Each row is one of 11 crystals of three elements, and the columns give its bulk modulus, shear modulus and elastic constant C11 as calculated with PET-MAD-S 1.6 using UPET 0.3.1.

\begin{tabular}{lrrr}
\hline
crystal & bulk modulus (GPa) & shear modulus (GPa) & C11 (GPa) \\
\hline
WMoSi4 (P4/nmm) & 196 & 179 & 373 \\
HfSi4C5 (I-4) & 204 & 118 & 335 \\
CaCd3Ge (P4/nmm) & 49 & 15 & 67 \\
Mg2SeS (P3m1) & 52 & 19 & 79 \\
Al3PN2 (P3m1) & 145 & 76 & 238 \\
CaLiY6 (P-6m2) & 31 & 14 & 51 \\
Zn5Te2S3 (R3m) & 60 & 30 & 105 \\
ScInN2 (P-3m1) & 195 & 127 & 386 \\
Pb3Te2S (I4/mmm) & 41 & 20 & 69 \\
AlIn5P6 (P3m1) & 67 & 33 & 114 \\
GeSnO3 (cubic perovskite) & 180 & 79 & 330 \\
\hline
\end{tabular}

Where the elastic constant C11 is higher, the shear modulus is usually higher too. One pair that goes against it is Mg2SeS (elastic constant C11 79 GPa, shear modulus 19 GPa) and Pb3Te2S (elastic constant C11 69 GPa, shear modulus 20 GPa). Mg2SeS has the higher elastic constant C11, yet its shear modulus is lower. Mean elastic constant C11: 84 GPa for the 3 crystals that contain sulfur, 237 GPa for all others. The elastic constant C11 ranges from 51 GPa for CaLiY6 up to 386 GPa for ScInN2.